Crystals that contain zinc: Young's modulus, maximum zone-centre phonon frequency without LO shift, minimum optical phonon frequency and bulk modulus

For 9 crystals that contain zinc, Young's modulus, maximum zone-centre phonon frequency without LO shift, minimum optical phonon frequency and bulk modulus were computed. The method was MACE-MPA-0, and the program was MACE. The table shows the results.

```
crystal,Young's modulus (GPa),"max. phonon at Γ, no LO shift (cm⁻¹)",min. optical phonon at Γ (cm⁻¹),bulk modulus (GPa)
Zn3Ni3Pb2 (Pmm2),28,206.17,50.9,57.47
ZnNi2PdSb4 (P2/m),96,218.91,56.5,90.48
Zn2PbS3 (P-3m1),63,268.13,-93.1,70.82
MgZn2P2 (P-3m1),79,279.43,94.5,76.55
ZnSnAsP (P3m1),57,315.86,60.9,51.25
Y2ZnO4 (R3m),118,576.09,79.7,121.79
ZnAlInO4 (Imma),192,621.70,98.4,159.77
ZnCdSn4O10 (Amm2),119,688.97,67.2,130.72
Zn2SiO4 (Pbam),162,734.35,54.6,173.88
```

A higher Young's modulus mostly goes with a higher bulk modulus. ZnSnAsP does not follow this. Its Young's modulus is higher than that of Zn3Ni3Pb2, 57 GPa against 28 GPa. Yet its bulk modulus is lower: 51.25 GPa against 57.47 GPa. The Young's modulus is highest for ZnAlInO4 (192 GPa) and lowest for Zn3Ni3Pb2 (28 GPa).

Phonon frequencies are listed in the table. A negative value marks an imaginary frequency. An imaginary frequency means that the structure is not stable in this form.